Density and volume per atom of crystals of space group Pm: calculated values

The table lists the density and volume per atom of 10 crystals of space group Pm, as calculated with PBE in VASP 6.6.1. The mean atomic mass in the table is not a result of the calculations but follows from the formula.

```
crystal       density (g/cm³)  mean atomic mass (u)  volume per atom (Å³)
Fe3Ir3AsP2              12.21                 97.90                13.317
Zr2As3PS12               2.70                 45.72                28.081
SiGeSnN4                 4.98                 39.35                13.112
Co2Ni2Si3Ge              6.58                 49.02                12.366
Al3InAs2N2               4.35                 46.70                17.834
TaNb5S4O4                5.88                 59.84                16.905
Hf4V2C3N3               11.08                 74.49                11.161
BaSrPb2S4O16             5.01                 42.65                14.147
LiNbSO                   3.81                 36.98                16.101
Ta3SbSe10                5.45                103.88                31.645
```

A tendency is seen for the density to rise with the mean atomic mass: a higher mean atomic mass mostly goes with a higher density. Against the trend, a higher mean atomic mass is found for Zr2As3PS12 than for SiGeSnN4 (45.72 u and 39.35 u), whereas the density of Zr2As3PS12 is lower: 2.70 g/cm³, compared with 4.98 g/cm³. The atoms of Zr2As3PS12 take up more room than those of SiGeSnN4, with a volume per atom of 28.081 Å³ against 13.112 Å³. This is why Zr2As3PS12 is the less dense of the two even though its atoms are heavier, density being the mean atomic mass divided by the volume per atom. For Fe3Ir3AsP2 a density of 12.21 g/cm³ was obtained, the highest in the set, and for Zr2As3PS12 one of 2.70 g/cm³, the lowest. The 4 crystals that contain sulfur have a mean density of 4.35 g/cm³. For the others, the mean is 7.44 g/cm³.

It is known that PBE usually gives volumes slightly larger than measured, which leads to densities that are slightly too low. These calculations do not establish that all of the crystals can be made. Some of them exist only on paper.